## Table of mean nearest-neighbour distance and surface energy for films that contain tungsten

Calculations with PET-OMat-S, performed in UPET, yield the mean nearest-neighbour distance and surface energy of the 7 films that contain tungsten listed below.

| crystal | crystal structure | film | mean nearest-neighbour distance (Å) | surface energy (J/m²) |
|---|---|---|---|---|
| HfWN2O2(010) | Pc | 10.1 Å | 1.95 | 0.62 |
| WMo6(110) | C2/m | 8.7 Å | 2.60 | 2.99 |
| WSi2(101) | I4/mmm | 5.9 Å | 2.56 | 2.14 |
| TaW3Mo(010) | Fmm2 | 9.0 Å | 2.71 | 2.96 |
| WMoN(110) | P2/m | 7.4 Å | 2.07 | 2.19 |
| CaWO4(001) | I4_1/a | 8.6 Å | 1.92 | 0.41 |
| Zr3Ru2WSi3(010) | Amm2 | 17.8 Å | 2.58 | 2.26 |

A larger mean nearest-neighbour distance goes, as a rule, with a higher surface energy. Of WSi2(101) and WMoN(110), it is WSi2(101) that has the larger mean nearest-neighbour distance (2.56 Å, against 2.07 Å for WMoN(110)). Its surface energy, however, is lower: 2.14 J/m² against 2.19 J/m². The largest mean nearest-neighbour distance in the table belongs to TaW3Mo(010), with 2.71 Å, and the smallest to CaWO4(001), with 1.92 Å.